## Calculated electron affinity, ionisation energy and band gap for films that contain germanium

We calculated electron affinity, ionisation energy and band gap for 14 films that contain germanium. The runs used PBEsol in VASP. Results are in the table. All geometries come from a prior relaxation with PBE.

```
crystal            crystal structure              film  electron affinity (eV)  ionisation energy (eV)  band gap (eV)
Mg6SiGeSn(100)                  Imm2             4.6 Å                     3.4                     3.9            0.5
SiGeSn2(11-20)                  P3m1   6.4 Å, H-capped                     3.5                     5.0            1.5
Si3Ge(11-20)                    P3m1  15.6 Å, H-capped                     3.6                     4.4            0.8
Li4SiGeS6(010)                    Cm            17.7 Å                     3.6                     5.9            2.3
Si4Ge(100)                      C2/m  16.9 Å, H-capped                     3.8                     4.6            0.8
GeSn2Te2Se(11-20)               P3m1             4.3 Å                     3.9                     4.8            0.9
Ge2TeS(010)                       Cm             4.0 Å                     4.0                     5.0            1.0
GeTe(001)                       Pnma             6.4 Å                     4.2                     4.9            0.7
Ge3TeSeS(010)                     Cm            10.0 Å                     4.3                     5.0            0.7
ZnGeP2(110)                    I-42d             3.9 Å                     4.4                     5.7            1.3
SiGeO4(010)                 P2_12_12             7.0 Å                     4.7                     7.3            2.6
GeSe2(110)                     I-42d            12.9 Å                     4.7                     6.1            1.4
Ge2N2O(010)                   Cmc2_1             8.8 Å                     5.1                     6.6            1.5
ZrGeO4(100)                     Cmmm            13.2 Å                     6.7                     7.7            1.0
```

The trend is positive. Crystals whose ionisation energy is higher usually show a larger electron affinity. An exception: Li4SiGeS6(010) has a higher ionisation energy than GeTe(001) (5.9 eV, 4.9 eV), but a smaller electron affinity (3.6 eV, 4.2 eV). The same kind of exception occurs for SiGeSn2(11-20) and Si4Ge(100). SiGeSn2(11-20) has the higher ionisation energy, 5.0 eV compared with 4.6 eV. Its electron affinity, however, is smaller, 3.5 eV compared with 3.8 eV. ZrGeO4(100) has the largest electron affinity in the table, at 6.7 eV. Mg6SiGeSn(100) has the smallest, at 3.4 eV.